This table collects calculated volume per atom and density for 15 crystals of space group Cmcm. The method throughout is PBE, and the program is VASP 6.6.1. The mean atomic mass listed here follows from the formula alone and is not an output of the calculations.

| crystal | mean atomic mass (u) | volume per atom (Å³) | density (g/cm³) |
|---|---|---|---|
| Be | 9.01 | 7.9 | 1.89 |
| ZrPd2Se5 | 87.36 | 24.9 | 5.82 |
| Rb | 85.47 | 94.5 | 1.50 |
| Pb3Te2Se | 159.30 | 33.8 | 7.84 |
| RbIr | 138.84 | 34.8 | 6.62 |
| HfSi3O2 | 49.12 | 14.4 | 5.68 |
| P | 30.97 | 23.5 | 2.19 |
| SnPb2Se3 | 128.34 | 29.5 | 7.23 |
| Se | 78.97 | 29.2 | 4.49 |
| Si2Bi | 88.38 | 23.8 | 6.17 |
| BF | 14.90 | 9.8 | 2.53 |
| Ti | 47.87 | 17.3 | 4.58 |
| GeN | 43.32 | 11.6 | 6.22 |
| HfH3Cl | 43.39 | 14.7 | 4.89 |
| CaAuRu2 | 109.80 | 19.2 | 9.48 |

The density ranges from 1.50 g/cm³ for Rb to 9.48 g/cm³ for CaAuRu2. As a rule, crystals with a higher density also have a higher mean atomic mass, though the tendency is not strict. GeN and Rb show an exception. The density is higher for GeN (6.22 g/cm³, against 1.50 g/cm³ for Rb), yet the mean atomic mass of GeN is lower: 43.32 u against 85.47 u. Rb is less dense than GeN even though its atoms are heavier. The reason is that they take up more room, 94.5 Å³ per atom against 11.6 Å³, and density is the mean atomic mass divided by the volume per atom.